The table below lists the mean nearest-neighbour distance and maximum atomic spin moment of 8 single layers, all calculated with PW91 in SIESTA 5.4.2.

| crystal | mean nearest-neighbour distance (Å) | max. spin moment of an atom (μB) |
|---|---|---|
| MnCdCl4 | 2.586 | 4.7 |
| CrBi2Te2S2 | 2.830 | 4.0 |
| CrMoGe2Te6 | 2.652 | 3.3 |
| CrBr3 | 2.530 | 3.1 |
| Cr2Br5Cl | 2.470 | 3.1 |
| CrCl3 | 2.363 | 3.0 |
| ZrVSe2S2 | 2.502 | 1.3 |
| TiCl3 | 2.430 | 0.9 |

As a rule, though not without exceptions, the crystals whose mean nearest-neighbour distance is larger are also those whose maximum atomic spin moment is larger. Contrary to this tendency, CrBi2Te2S2 has a larger mean nearest-neighbour distance than MnCdCl4 (2.830 Å against 2.586 Å), while its maximum atomic spin moment is smaller (4.0 μB against 4.7 μB). As for the maximum atomic spin moment, the two ends of the range are marked by MnCdCl4 with 4.7 μB and by TiCl3 with 0.9 μB.